Calculated quantities: density, mean nearest-neighbour distance and formation energy. Set: 7 crystals of three elements. Method: LDA. Program: CP2K.

```
crystal   structure  density (g/cm³)  mean nearest-neighbour distance (Å)  formation energy (eV/atom)
ScBN2           R3m             3.64                                 1.69                       -1.06
SiGeO4         Cmmm             5.46                                 1.79                       -2.51
CuScO2       P4/mmm             5.87                                 2.01                       -2.14
GaSb3N4       P-43m             6.18                                 2.10                        0.56
Si7Ge4C          Cm             3.76                                 2.21                        0.19
MgHg3Te4      P-43m             6.99                                 2.79                       -0.30
Tl5BiSb4         Cm             7.82                                 2.87                        0.16
```

- Of all entries, Tl5BiSb4 has the highest density, 7.82 g/cm³, and ScBN2 the lowest, 3.64 g/cm³.
- On the whole, mean nearest-neighbour distance follows density. Entries with a higher density mostly show a larger mean nearest-neighbour distance.
- The tendency does not hold for CuScO2 compared with Si7Ge4C. Although the density of CuScO2 is higher (5.87 g/cm³ against 3.76 g/cm³), its mean nearest-neighbour distance, 2.01 Å, is smaller than the 2.21 Å of Si7Ge4C.

Calculated densities with LDA are usually slightly too high, because the volumes are slightly smaller than measured.